# Calculated maximum shift of a host atom and outward shift of the neighbours of point defects in crystals that contain tellurium

For 10 point defects in crystals that contain tellurium I have computed the maximum shift of a host atom and outward shift of the neighbours with MACE-MPA-0, using MACE. The results are collected in the table below.

```
crystal	crystal structure	defect	max. shift of a host atom (Å)	mean outward shift of neighbours (Å)
MgZn3TeS3	P3m1	Te vacancy, cell of 31 atoms	0.7	-0.34
LiGaTe2	R3m	Te vacancy (next to 1 Ga and 3 Li), cell of 27 atoms	0.5	-0.10
Zr6MnTe2	P-62m	Mn-on-Te antisite, cell of 27 atoms	0.1	-0.09
Pb4TeSeS2	R3m	Se-on-Te antisite, cell of 32 atoms	0.2	-0.09
Ba2CuTeO2	P4/mmm	Te vacancy, cell of 23 atoms	0.1	0.00
Pb2TeS	R-3m	Te vacancy, cell of 27 atoms	0.3	0.04
Mg2Cd2Te3Se	Pmmm	Cd-on-Mg antisite, cell of 32 atoms	0.1	0.05
SnBiSbTe4	–	Bi-on-Sb antisite, sheet, cell of 28 atoms	0.1	0.05
Mg5Te3Se2	C2/m	Mg vacancy (site 3 of 3), cell of 39 atoms	0.1	0.10
Zn2TeS	R3m	S vacancy, cell of 27 atoms	0.8	0.13
```

The maximum shift of a host atom gives little indication of the outward shift of the neighbours here. The two do not appear to be related in any clear way. The largest outward shift of the neighbours in the table belongs to the S vacancy in Zn2TeS and the smallest to the Te vacancy in MgZn3TeS3.